The substitution energy, change in volume per atom and density of states near the Fermi level shown in the table for 11 palladium-doped crystals are not measured but computed, using r2SCAN as implemented in the unnamed code.

| crystal | crystal structure | defect | substitution energy (eV) | change in volume (%) | DOS within 0.4 eV of the Fermi level (states/eV per atom) |
|---|---|---|---|---|---|
| Ti | hcp | Pd-doped, cell of 36 atoms | -0.762 | -0.651 | 1.16 |
| Pt | fcc | Pd-doped, cell of 27 atoms | -0.125 | -0.122 | 1.45 |
| CuPt7 | Fm-3m | Pd-doped, cell of 32 atoms | 0.013 | -0.122 | 1.13 |
| Zr2Rh | I4/mcm | Pd-doped, cell of 24 atoms | 0.340 | -0.114 | 1.20 |
| PtSi | Pnma | Pd-doped, cell of 32 atoms | 0.272 | -0.110 | 0.24 |
| AlPt3 | Cu3Au type | Pd-doped, cell of 32 atoms | 0.149 | -0.061 | 0.60 |
| ScAl | CsCl type | Pd-doped, cell of 32 atoms | -0.680 | -0.009 | 0.51 |
| NaPt3B | P6/mmm | Pd-doped, cell of 30 atoms | 0.234 | -0.001 | 0.27 |
| LuCu5 | F-43m | Pd-doped, cell of 24 atoms | -1.148 | 0.418 | 0.47 |
| AlNi | R-3m | Pd-doped, +1.6% biaxial strain in the (0001) plane, cell of 32 atoms | -0.665 | 0.569 | 0.45 |
| AlCu3Ag3Sn | Pm | Pd-doped, cell of 32 atoms | -0.958 | 0.722 | 0.27 |

Pd-doped AlCu3Ag3Sn stands out with a change in volume per atom of 0.722 %, the largest in the table, while the change in volume per atom of Pd-doped Ti, at -0.651 %, is the smallest. Crystals with a larger change in volume per atom tend to have a lower density of states near the Fermi level, although this is a tendency rather than a strict rule. Compare Pd-doped LuCu5 with Pd-doped PtSi: Pd-doped LuCu5 has the larger change in volume per atom, 0.418 % against -0.110 %, while its density of states near the Fermi level of 0.47 states/eV per atom is higher than the 0.24 states/eV per atom of Pd-doped PtSi. Among the crystals in the table, 4 contain aluminium. Their mean change in volume per atom is 0.305 %, whereas the mean for the others is -0.100 %.